## Maximum lasting d-shell moment, maximum instantaneous d-shell moment and band gap across crystals that contain oxygen

Below you'll find 13 crystals that contain oxygen with their maximum lasting d-shell moment, maximum instantaneous d-shell moment and band gap. These are calculated values. The method was PBEsol+DMFT, run in w2dynamics 1.1.5 on the bands of Quantum ESPRESSO 7.5. The crystal structures had been relaxed beforehand with PBEsol, a different method from the one used here. DMFT describes the paramagnet at 600 K.

\begin{tabular}{lrrr}
\hline
crystal & max. lasting moment of a d shell (μB) & max. instantaneous moment of a d shell (μB) & band gap (eV) \\
\hline
Sc2CuO4 (I4/mmm) & 0.23 & 0.807 & 0.0 \\
LaCuO3 (cubic perovskite) & 0.09 & 0.941 & 0.0 \\
Ca2NiPtO6 (P-3m1) & 0.06 & 1.176 & 0.7 \\
Ba2NiCu2Se2O2 (I4/mmm) & 1.34 & 1.522 & 0.0 \\
TiVO4 (Cmmm) & 0.89 & 1.545 & 0.0 \\
VZnO3 (Cmcm) & 1.01 & 1.590 & 1.5 \\
SrMoO3 (I4/mcm) & 0.45 & 1.751 & 0.0 \\
MoPbO3 (cubic perovskite) & 0.57 & 1.773 & 0.0 \\
SrNiO2 (P4/mmm) & 1.77 & 1.841 & 0.4 \\
NiWO4 (P2/c) & 1.81 & 1.871 & 2.9 \\
CdCo3O4 (Pm-3m) & 2.89 & 2.906 & 3.0 \\
FeO (I4/mmm) & 3.84 & 3.861 & 2.5 \\
Ba2MnCu2Se2O2 (I4/mmm) & 4.66 & 4.692 & 1.4 \\
\hline
\end{tabular}

Crystals with a larger maximum instantaneous d-shell moment mostly have a larger band gap as well. It is a tendency, not a strict rule. MoPbO3 is one case that doesn't fit. Its maximum instantaneous d-shell moment of 1.773 μB is larger than the 1.176 μB of Ca2NiPtO6. Its band gap of 0.0 eV is smaller than the 0.7 eV of Ca2NiPtO6. SrNiO2 has a maximum instantaneous d-shell moment of 1.841 μB and NiWO4 one of 1.871 μB, nearly the same. The band gap is 0.4 eV for SrNiO2 but 2.9 eV for NiWO4.